Exercise: shear modulus and longitudinal speed of sound for a set of crystals of space group Cm

The values in the table were not taken from experiment but calculated with PET-OMat-S in UPET 0.3.1: they gave the shear modulus and longitudinal speed of sound of 14 crystals of space group Cm.

```
crystal,shear modulus (GPa),longitudinal speed of sound (km/s)
VW3Si7Ge,149.3,6.71
ScAl2GaInN5,77.0,7.42
Zn3PbTe2SeS,13.1,3.08
Li4Al2Ga4GeSn,18.7,4.13
Al5Ni2Cu2Ir,68.2,5.80
ZnCd3Te2Se2,16.1,3.38
MnCo2NiB2,108.4,6.81
Mg2ZnHg2Te5,13.8,3.10
Al2Co4Si3Ge,82.2,6.82
NbW3Si7Ge,147.0,6.63
Nb3Co6AgW3,94.4,5.30
NiCu2Pt,62.2,4.58
Ge4SnC,37.5,4.56
TaNb2Al7Ni2,78.8,6.26
```

The table showed a tendency for the shear modulus to be higher in crystals whose longitudinal speed of sound was higher. For ScAl2GaInN5 compared with NbW3Si7Ge, the tendency was reversed. The longitudinal speed of sound was 7.42 km/s against 6.63 km/s, while the shear modulus was 77.0 GPa against 147.0 GPa, so ScAl2GaInN5 had the higher longitudinal speed of sound and still the lower shear modulus.